The following table gives mean nearest-neighbour distance and formation energy for 11 crystals of space group P3m1 that contain germanium, as calculated by UPET at the PET-OMat-S level.

| crystal | mean nearest-neighbour distance (Å) | formation energy (eV/atom) |
|---|---|---|
| Ta3Si3Ge5C | 2.33 | 0.35 |
| Si5Ge3Pb4 | 2.54 | 0.34 |
| Si6Ge7Pb2C | 2.38 | 0.32 |
| SiGeSn2Pb2 | 2.74 | 0.24 |
| GeSn3 | 2.75 | 0.04 |
| Si5Ge | 2.37 | 0.01 |
| Co7SiGe | 2.37 | −0.14 |
| NiPtGe3 | 2.50 | −0.15 |
| CoNiGe | 2.39 | −0.18 |
| NiPdGe | 2.45 | −0.30 |
| SrGaGeH | 2.14 | −0.48 |

The largest value of formation energy belongs to Ta3Si3Ge5C (0.35 eV/atom), the smallest to SrGaGeH (−0.48 eV/atom). In this table, mean nearest-neighbour distance does not follow formation energy in any clear way. Crystals that contain lead (3 entries) have a mean formation energy of 0.30 eV/atom, the others one of −0.11 eV/atom.